### Computed band gaps for crystals with the rutile structure

The table lists band gaps for 9 crystals with the rutile structure, calculated with LDA in ABINIT. These calculations start from structures relaxed with PBEsol. Unlike the other columns, mean atomic mass is fixed by the formula.

```
crystal  band gap (eV)  mean atomic mass (u)
MgH2             3.342                   8.8
CO2              0.615                  14.7
SiO2             5.390                  20.0
TiO2             1.832                  26.6
GeO2             1.522                  34.9
ZrO2             3.540                  41.1
SnO2             0.822                  50.2
HfO2             3.848                  70.2
WO2              0.000                  71.9
```

Band gap is largest for SiO2, at 5.390 eV, and smallest for WO2, at 0.000 eV. Within these crystals, band gap says little about mean atomic mass. Band gap climbs steadily along the series TiO2 1.832 eV, ZrO2 3.540 eV, HfO2 3.848 eV.